### Point defects in crystals that contain lithium: calculated defect formation energy and gap between filled and empty levels

Using CP2K with PBE+D3(BJ), the defect formation energy and gap between filled and empty levels were calculated for 7 point defects in crystals that contain lithium, and the table below presents them side by side.

| crystal | crystal structure | defect | defect formation energy (eV) | gap between filled and empty levels (eV) |
|---|---|---|---|---|
| Li2CdSiO4 | C2/m | O vacancy (5-fold site), −2.4% biaxial strain in the (001) plane, cell of 23 atoms | 5.337 | 1.3 |
| Li6BrCl5 | P2/m | Cl vacancy (site 2 of 3), cell of 23 atoms | 5.089 | 0.4 |
| Na2Li2TeSe | R3m | Te vacancy, cell of 23 atoms | 3.018 | 0.7 |
| LiHO | – | H vacancy, sheet, cell of 23 atoms | 2.921 | 1.2 |
| LiAgAu2I8 | P-1 | Au vacancy (site 2 of 2), cell of 23 atoms | 1.030 | 0.0 |
| LiSbTe2 | R-3m | Sb-on-Te antisite, −1% biaxial strain in the (0001) plane, cell of 28 atoms | 0.930 | 0.0 |
| LiInO2 | P4/nmm | Li interstitial, +1.5% biaxial strain in the (001) plane, cell of 33 atoms | -1.519 | 0.0 |

- If we order the crystals by defect formation energy, we see that those with a higher defect formation energy mostly also have a larger gap between filled and empty levels, though not in every case.
- Compare the Cl vacancy in Li6BrCl5 with the H vacancy in LiHO: the Cl vacancy in Li6BrCl5 has the higher defect formation energy, 5.089 eV against 2.921 eV, while its gap between filled and empty levels of 0.4 eV is smaller than the 1.2 eV of the H vacancy in LiHO.
- A mean gap between filled and empty levels of 0.8 eV is found for the 3 crystals that contain oxygen, against 0.3 eV for all the rest.

These are neutral defects, and their energies are stated for the exchange of atoms with the pure elements.